Below are 14 crystals that contain strontium with their shear modulus, transverse speed of sound, bulk modulus and volume per atom, each calculated with PET-OMat-S using UPET 0.3.1.

```
crystal                    shear modulus (GPa)  transverse speed of sound (km/s)  bulk modulus (GPa)  volume per atom (Å³)
Sr2MnCrO6 (P4/mmm)                        83.2                               3.9              141.12                11.595
Sr2TaFeO6 (P4/mmm)                        91.7                               3.8              151.81                13.043
SrNbO3 (cubic perovskite)                 71.3                               3.6              167.80                13.677
SrSi2 (I4_1/amd)                          35.2                               3.2               55.39                23.041
Sr2MgS3 (P-3m1)                           29.5                               3.0               54.29                24.272
Sr3AlN3 (P6_3/m)                          34.0                               2.9               56.74                19.566
SrCa2AsBr3 (P4/mmm)                       21.1                               2.4               31.92                32.177
SrEuMg4Sb4 (P2/m)                         25.5                               2.4               37.08                30.311
Sr2Ca2GeSn (Pmn2_1)                       19.0                               2.3               29.36                33.200
SrGa2As2 (P2_1/c)                         24.3                               2.2               39.78                25.054
Sr4H4Br3Cl (I4mm)                         18.8                               2.2               30.07                21.848
SrLaPd4Ge4 (Pmmn)                         30.1                               2.0               84.98                20.112
SrCa (R-3m)                                6.1                               1.7               13.47                48.347
SrCa (Pmma)                                5.7                               1.6               13.73                48.280
```

There is a tendency for the shear modulus and the bulk modulus to rise together, so a higher shear modulus usually comes with a higher bulk modulus. One exception is SrSi2, with a shear modulus of 35.2 GPa and a bulk modulus of 55.39 GPa, compared with SrLaPd4Ge4, with a shear modulus of 30.1 GPa and a bulk modulus of 84.98 GPa. Its shear modulus is higher, but its bulk modulus is lower. In this table, Sr2TaFeO6 has the highest shear modulus, at 91.7 GPa, and SrCa (Pmma) the lowest, at 5.7 GPa. The mean shear modulus is 82.1 GPa for the 3 crystals that contain oxygen and 22.7 GPa for all others.

One caution: calculations of this type do not show which of these crystals can be made, and some of them exist only on paper.